### Crystals with the rutile structure that contain oxygen: calculated elastic constant C33 and lattice parameter c

The values in the table below are the elastic constant C33 and lattice parameter c of 8 crystals with the rutile structure that contain oxygen, calculated with PET-MAD-S 1.6 using UPET 0.3.1.

```
crystal,C33 (GPa),c (Å)
NbO2,307.8,2.9115
WO2,493.6,2.6867
RuO2,514.8,3.1099
TiO2,477.8,2.9507
HfO2,461.2,3.2296
GeO2,560.4,2.8696
PbO2,282.4,3.3974
SiO2,723.1,2.6667
```

The lattice parameter c tends to move opposite to the elastic constant C33, in the sense that crystals whose elastic constant C33 is higher mostly have a smaller lattice parameter c. An example that does not follow the pattern is RuO2, whose elastic constant C33 of 514.8 GPa exceeds the 307.8 GPa of NbO2, while the lattice parameter c of RuO2 (3.1099 Å) is larger than that of NbO2 (2.9115 Å).